Computed minimum direct gaps for a set of crystals of space group P-4m2

For 7 crystals of space group P-4m2, the minimum direct gaps were calculated with LDA, using FLEUR. The results are gathered in the table below. These calculations start from structures that had been relaxed with PBEsol, not with the method used for the values themselves. The mean atomic mass in the table is not a result of the calculations. It follows directly from the formula.

```
crystal   mean atomic mass (u)  minimum direct gap (eV)
CdPbSe2                  119.4                      1.0
RbTiCuN2                  45.0                      1.2
Zr3HfO8                   48.3                      4.1
ScAlN2                    25.0                      2.8
ZrGeO4                    38.0                      1.0
CdPbS2                    95.9                      1.2
ZrHf3O8                   62.9                      4.3
```

If we take the 3 crystals that contain oxygen, their mean minimum direct gap is 3.1 eV. For the remaining crystals it is 1.5 eV. Knowing the minimum direct gap of a crystal here tells us little about its mean atomic mass.